## Results for films with (001) faces: minimum direct gap, surface energy, ionisation energy and electron affinity

The table below collects the minimum direct gap, surface energy, ionisation energy and electron affinity of 9 films with (001) faces, all of which were calculated with PBEsol in GPAW 26.7.0.

| crystal | crystal structure | film | minimum direct gap (eV) | surface energy (J/m²) | ionisation energy (eV) | electron affinity (eV) |
|---|---|---|---|---|---|---|
| CdSnO3(001) | C2/m | 21.1 Å | 0.91 | 0.988 | 6.986 | 6.127 |
| BaTiAg2Se4(001) | I222 | 12.6 Å | 0.71 | 0.270 | 5.057 | 4.345 |
| WPbO4(001) | I4_1/a | 11.9 Å | 2.95 | 0.288 | 7.063 | 4.202 |
| Mg6SiGe2(001) | Immm | 20.2 Å | 0.27 | 0.862 | 3.946 | 3.751 |
| PbSe(001) | rock salt | 12.4 Å | 0.80 | 0.234 | 4.435 | 3.631 |
| ZnP2(001) | P4_12_12 | 4.6 Å | 1.83 | 0.618 | 5.062 | 3.578 |
| LiI(001) | rock salt | 14.8 Å | 4.29 | 0.122 | 5.987 | 1.739 |
| LiCl(001) | rock salt | 10.1 Å | 5.94 | 0.172 | 7.059 | 1.165 |
| KF(001) | rock salt | 16.0 Å | 5.37 | 0.190 | 6.058 | 0.693 |

Looking across the table, the surface energy is mostly higher where the electron affinity is larger, even if this does not hold for every pair of crystals. The comparison between BaTiAg2Se4(001) and Mg6SiGe2(001) does not fit this picture. The electron affinity of BaTiAg2Se4(001) is 4.345 eV, larger than the 3.751 eV of Mg6SiGe2(001), but the surface energy of BaTiAg2Se4(001) is lower, at 0.270 J/m² compared with 0.862 J/m². A close match in electron affinity does not guarantee a similar surface energy: PbSe(001) and ZnP2(001), with 3.631 eV and 3.578 eV, have a surface energy of 0.234 J/m² and 0.618 J/m² respectively. Of all the crystals listed, CdSnO3(001) shows the highest surface energy (0.988 J/m²), while the lowest surface energy belongs to LiI(001) (0.122 J/m²).